**Densities of states near the Fermi level of crystals that contain ruthenium**

The values in the following table are the densities of states near the Fermi level of 8 crystals that contain ruthenium. I obtained them from r2SCAN calculations carried out in VASP. Before these calculations I relaxed the crystal structures with a different method, PBEsol. The column of mean atomic mass needs no calculation, since the formula fixes it.

```json
[
  {"crystal": "BaRu2As2", "structure": "I4/mmm", "DOS within 0.2 eV of the Fermi level (states/eV per atom)": 0.33, "mean atomic mass (u)": 97.86},
  {"crystal": "ZrRuB", "structure": "P-62m", "DOS within 0.2 eV of the Fermi level (states/eV per atom)": 0.24, "mean atomic mass (u)": 67.70},
  {"crystal": "Co3Ru4", "structure": "R-3m", "DOS within 0.2 eV of the Fermi level (states/eV per atom)": 1.19, "mean atomic mass (u)": 83.01},
  {"crystal": "CoRu2", "structure": "P6_3/mmc", "DOS within 0.2 eV of the Fermi level (states/eV per atom)": 0.88, "mean atomic mass (u)": 87.02},
  {"crystal": "RuWN2", "structure": "R-3m", "DOS within 0.2 eV of the Fermi level (states/eV per atom)": 0.59, "mean atomic mass (u)": 78.23},
  {"crystal": "CoNi2Ru3Si3", "structure": "I-4m2", "DOS within 0.2 eV of the Fermi level (states/eV per atom)": 0.97, "mean atomic mass (u)": 62.64},
  {"crystal": "Ti4Co4NiRu", "structure": "P4/mmm", "DOS within 0.2 eV of the Fermi level (states/eV per atom)": 0.88, "mean atomic mass (u)": 58.70},
  {"crystal": "AlRhRu", "structure": "Pmmm", "DOS within 0.2 eV of the Fermi level (states/eV per atom)": 1.23, "mean atomic mass (u)": 76.99}
]
```

The mean atomic mass does not follow the density of states near the Fermi level in any clear way here. No crystal here exceeds the density of states near the Fermi level of AlRhRu, which is 1.23 states/eV per atom, and none falls below that of ZrRuB, which is 0.24 states/eV per atom. I compared the 4 crystals that contain cobalt with the remainder. Their mean density of states near the Fermi level is 0.98 states/eV per atom, that of the others 0.60 states/eV per atom.